### Computed electron affinity and band gap for films with (010) faces

For 12 films with (010) faces, the table gives the electron affinity and band gap as obtained from PBEsol+D3(BJ) calculations carried out with GPAW. Before these calculations, the structures were relaxed with a different method, r2SCAN.

```
crystal             crystal structure    film  electron affinity (eV)  band gap (eV)
Ge2SnN4(010)                   P2_1/m   8.0 Å                    5.54           0.25
AlGa2As2P(010)                     Cm   5.9 Å                    4.97           0.35
Ga6As5P(010)                       Cm   6.0 Å                    4.86           0.29
ZnCdSeS(010)                   Pmc2_1  21.1 Å                    4.48           1.16
NaNO2(010)                       Imm2   8.1 Å                    4.44           1.76
Ag4TeSe(010)                       Pc   8.7 Å                    4.32           0.57
Cd3Te2Se(010)                    Imm2  13.5 Å                    4.28           1.07
LiInSe2(010)                   Pna2_1  12.6 Å                    4.21           1.82
Al3GaIn2As3P3(010)                 Cm  18.2 Å                    4.18           1.07
AlIn2P3(010)                       Cc  10.5 Å                    3.91           1.44
Mg2Zn4Te3S3(010)                   Cm  12.4 Å                    3.79           1.72
CsBaI3(010)                      Pnma  10.5 Å                    2.24           3.58
```

The largest band gap in the table belongs to CsBaI3(010) (3.58 eV), the smallest to Ge2SnN4(010) (0.25 eV). Crystals with a larger electron affinity tend to have a smaller band gap, although the trend is not without exceptions.

NaNO2(010) and Al3GaIn2As3P3(010) go against this trend. NaNO2(010) has the larger electron affinity of the two (4.44 eV against 4.18 eV), yet its band gap, 1.76 eV, is larger than that of Al3GaIn2As3P3(010), 1.07 eV. Taking the 3 crystals that contain arsenic as one group and the rest as another, the mean band gap comes to 0.57 eV and 1.49 eV.